**Calculated gap between filled and empty levels and maximum atomic spin moment for point defects in crystals that contain bromine**

Values of gap between filled and empty levels and maximum atomic spin moment for 8 point defects in crystals that contain bromine follow. They were calculated with PBE in VASP. The crystal structures had been relaxed with PBEsol before these calculations.

```
crystal     crystal structure                        defect  gap between filled and empty levels (eV)  max. spin moment of an atom (μB)
Ba2BrClF2                P4mm    Se-doped, cell of 24 atoms                                     0.309                              0.48
BaSrBrN                   R3m     C-doped, cell of 28 atoms                                     0.308                              0.31
PbBrF                  P4/nmm    Te-doped, cell of 24 atoms                                     0.172                              0.37
Ba2CuBrO2                R-3m  Ba vacancy, cell of 23 atoms                                     0.114                              0.26
Cs3RbI2Br2               R-3m  Br vacancy, cell of 31 atoms                                     0.029                              0.01
CsBrF4                   Immm  Cs vacancy, cell of 23 atoms                                     0.000                              0.12
Cs6BrCl5                 Cmmm                        10% Se                                     0.000                              0.48
Rb2IBr                 P4/mmm     S-doped, cell of 32 atoms                                     0.000                              0.49
```

No clear link between gap between filled and empty levels and maximum atomic spin moment appears in these data. Averaged over the 3 crystals that contain barium, the gap between filled and empty levels is 0.244 eV. Over the others it is 0.040 eV.